The table lists the formation energy, mean nearest-neighbour distance and density of 13 crystals of space group I-4, calculated with r2SCAN+rVV10 in the unnamed code.

| crystal | formation energy (eV/atom) | mean nearest-neighbour distance (Å) | density (g/cm³) |
|---|---|---|---|
| SiSnPb2P4 | 0.019 | 2.45 | 5.8 |
| BeCdSn2P4 | -0.209 | 2.33 | 4.5 |
| Zn2SiSnP4 | -0.322 | 2.32 | 4.1 |
| ZnSnPbSe4 | -0.462 | 2.56 | 5.5 |
| ZnSiPbSe4 | -0.495 | 2.41 | 5.2 |
| GaAg2BS4 | -0.540 | 2.13 | 4.8 |
| SrMgMoPbO6 | -2.502 | 2.07 | 6.9 |
| BaCaWPbO6 | -2.669 | 2.11 | 7.7 |
| Sc2TaBiO8 | -2.827 | 1.99 | 7.5 |
| Zr2GeSnO8 | -2.844 | 1.92 | 6.4 |
| ZrHfSiGeO8 | -3.161 | 1.78 | 6.9 |
| Hf2SiGeO8 | -3.174 | 1.78 | 8.1 |
| Sc2TaNbO8 | -3.442 | 1.93 | 6.3 |

No crystal in the table has a density above that of Hf2SiGeO8, which is 8.1 g/cm³, and none has one below that of Zn2SiSnP4, which is 4.1 g/cm³. There is a general trend in the table. When the density is higher, the formation energy is in most cases lower. Not every pair follows the tendency. BaCaWPbO6 has the higher density (7.7 g/cm³, compared with 6.3 g/cm³ for Sc2TaNbO8), yet its formation energy is higher (-2.669 eV/atom, compared with -3.442 eV/atom). Another case is SiSnPb2P4 against GaAg2BS4. With 5.8 g/cm³, SiSnPb2P4 has a higher density than GaAg2BS4, which has 4.8 g/cm³. Even so, the formation energy of SiSnPb2P4, 0.019 eV/atom, is higher than that of GaAg2BS4, -0.540 eV/atom.